Crystals of space group P4/nmm, mean nearest-neighbour distance, minimum direct gap, density and effective hole mass

Below are the mean nearest-neighbour distance, minimum direct gap, density and effective hole mass for 12 crystals of space group P4/nmm. I computed every value with r2SCAN+D3(BJ) in VASP.

| crystal | mean nearest-neighbour distance (Å) | minimum direct gap (eV) | density (g/cm³) | hole mass (mₑ) |
|---|---|---|---|---|
| SrPbCl4 | 2.8227 | 3.985 | 4.460 | 1.518 |
| MgSnO2 | 2.0433 | 1.988 | 5.067 | 0.690 |
| BaCuSF | 2.5062 | 1.869 | 5.615 | 1.036 |
| SrPbH4 | 2.2093 | 1.009 | 5.675 | 0.282 |
| CaPbF4 | 2.2771 | 4.711 | 5.921 | 2.460 |
| CuI | 2.6404 | 2.072 | 6.080 | 0.593 |
| BaCuSeF | 2.5672 | 1.729 | 6.192 | 0.798 |
| BaCuTeF | 2.6535 | 1.205 | 6.400 | 0.562 |
| CdSnO2 | 2.2235 | 1.333 | 6.869 | 0.632 |
| BiClO | 2.5582 | 3.425 | 7.793 | 1.047 |
| BiBrO | 2.6092 | 2.771 | 8.058 | 0.987 |
| PbO | 2.3143 | 2.674 | 9.351 | 2.812 |

- I get the smallest effective hole mass for SrPbH4 (0.282 mₑ) and the largest effective hole mass for PbO (2.812 mₑ).
- Where the effective hole mass is larger, the minimum direct gap is usually larger too. The rule is not strict.
- Compare BaCuSeF and CuI. The effective hole mass of BaCuSeF is larger (0.798 mₑ against 0.593 mₑ), and still its minimum direct gap is smaller (1.729 eV against 2.072 eV).
- BaCuSF and BiClO have nearly the same effective hole mass (1.036 mₑ and 1.047 mₑ), but clearly different minimum direct gaps (1.869 eV and 3.425 eV).
- I split the table: the 4 crystals that contain lead average 1.768 mₑ in effective hole mass, the remaining ones 0.793 mₑ.